For 15 crystals of space group Pmmm, the table gives the mean nearest-neighbour distance, formation energy and Young's modulus, all calculated in SevenNet 0.13.0 at the SevenNet-0 level.

| crystal | mean nearest-neighbour distance (Å) | formation energy (eV/atom) | Young's modulus (GPa) |
|---|---|---|---|
| SiGeO4 | 1.8304 | -2.103 | 378.1 |
| ZrGeO4 | 1.9904 | -2.383 | 218.6 |
| Hf2TaNbB8 | 2.0280 | -0.884 | 188.2 |
| ZrHf2SnO8 | 2.0944 | -3.044 | 224.4 |
| Ti2NClF2 | 2.0960 | -2.310 | 141.2 |
| HfVN2 | 2.1485 | -1.314 | 161.2 |
| MnFe2CoNi4 | 2.4656 | 0.007 | 137.8 |
| MnFe2Ni | 2.4825 | 0.035 | 146.4 |
| AlCoRh | 2.5048 | -0.101 | 95.4 |
| Fe2CoPt | 2.5334 | -0.112 | 138.2 |
| AlCuPd2 | 2.5981 | -0.553 | 89.2 |
| InNiCuPd | 2.6627 | -0.197 | 87.7 |
| NiPtIrRu | 2.6640 | 0.064 | 198.1 |
| Fe2PdPt | 2.6707 | -0.167 | 158.2 |
| NiAuPd4Sn2 | 2.8044 | -0.366 | 81.3 |

At 378.1 GPa, the Young's modulus of SiGeO4 is the highest Young's modulus here. The lowest Young's modulus is that of NiAuPd4Sn2, at 81.3 GPa. Crystals with a larger mean nearest-neighbour distance tend to have a lower Young's modulus. NiPtIrRu doesn't follow this tendency: its mean nearest-neighbour distance is larger than that of MnFe2CoNi4 (2.6640 Å against 2.4656 Å), yet its Young's modulus is higher (198.1 GPa against 137.8 GPa). For the 3 crystals that contain oxygen, the mean Young's modulus comes to 273.7 GPa. The remaining crystals average 135.2 GPa.